The bulk modulus and maximum zone-centre phonon frequency without LO shift tabulated here were calculated for 6 crystals that contain platinum. The calculations used optB88-vdW and were run in SIESTA.

| crystal | bulk modulus (GPa) | max. phonon at Γ, no LO shift (cm⁻¹) |
|---|---|---|
| PtSnS4 (C2/m) | 40.1 | 318.4 |
| PdPtS2 (R3m) | 64.8 | 297.3 |
| FeCoNiPt (Pmmm) | 212.6 | 244.3 |
| AlPt (CsCl type) | 173.3 | 199.8 |
| ZnAgPt2 (Pmmm) | 159.0 | 198.9 |
| TiPt3 (Cu3Au type) | 237.2 | 170.0 |

The maximum zone-centre phonon frequency without LO shift ranges from 170.0 cm⁻¹ for TiPt3 up to 318.4 cm⁻¹ for PtSnS4. As a rule, though not without exceptions, the crystals with a higher bulk modulus are those with a lower maximum zone-centre phonon frequency without LO shift. An exception is FeCoNiPt compared with ZnAgPt2: although the bulk modulus of FeCoNiPt is higher (212.6 GPa against 159.0 GPa), its maximum zone-centre phonon frequency without LO shift is higher (244.3 cm⁻¹ against 198.9 cm⁻¹).